### Bulk modulus and shear modulus of crystals that contain cadmium

For each of 14 crystals that contain cadmium the table gives bulk modulus and shear modulus from SevenNet-0+D3(BJ) calculations run in SevenNet.

| crystal | bulk modulus (GPa) | shear modulus (GPa) |
|---|---|---|
| CdAl2O4 (spinel) | 183 | 54.62 |
| Mg10ZnCdO12 (P-1) | 147 | 84.99 |
| In2CdO4 (spinel) | 135 | 38.67 |
| In2Cd3GeO8 (Cm) | 114 | 24.03 |
| ZnCd2O3 (Cmc2_1) | 112 | 22.13 |
| MgCdHgO3 (Cm) | 98 | 18.48 |
| CdO (zinc blende) | 96 | 15.64 |
| MgCdGe2As4 (I-4) | 57 | 13.25 |
| CdSe (wurtzite) | 51 | 11.37 |
| ZnBeCdTe3 (P3m1) | 47 | 12.02 |
| ZnCdTe2 (Cm) | 44 | 11.12 |
| CdHg5Se5S (Pm) | 41 | 7.64 |
| CdTe (wurtzite) | 40 | 8.24 |
| CdCl2 (CdI2 type) | 18 | 8.45 |

Of all entries, Mg10ZnCdO12 reaches the highest shear modulus, 84.99 GPa, while CdHg5Se5S has the lowest shear modulus, 7.64 GPa. In this table, a higher shear modulus usually comes with a higher bulk modulus. An exception: CdCl2 has a higher shear modulus than CdHg5Se5S (8.45 GPa against 7.64 GPa), yet its bulk modulus is lower (18 GPa against 41 GPa).